For 7 crystals that contain silicon we compute the effective electron mass and band gap with revPBE, using GPAW, and collect the results in the table below. The crystal structures used here come from an earlier relaxation with r2SCAN. The formula of each crystal fixes its mean atomic mass, so this column is not a computed result.

| crystal | mean atomic mass (u) | electron mass (mₑ) | band gap (eV) |
|---|---|---|---|
| SiC (P3m1) | 20 | 0.49 | 2.01 |
| Tl6SiGeF14 (Cmmm) | 72 | 0.49 | 3.59 |
| SnSiO4 (Pmma) | 35 | 0.52 | 2.46 |
| SnSiO4 (Fmmm) | 35 | 0.55 | 2.40 |
| SiGeO4 (Fmmm) | 27 | 0.57 | 4.21 |
| Si3GeO8 (Fmm2) | 24 | 0.62 | 4.96 |
| Si3SnO8 (Fmm2) | 28 | 0.88 | 3.65 |

The table shows a general tendency for the band gap to rise as the effective electron mass rises. One exception concerns SnSiO4 (Fmmm) and Tl6SiGeF14: SnSiO4 (Fmmm) has the larger effective electron mass, 0.55 mₑ compared with 0.49 mₑ, but its band gap, 2.40 eV, is smaller than the 3.59 eV of Tl6SiGeF14. The band gap spans a range from 2.01 eV for SiC to 4.96 eV for Si3GeO8.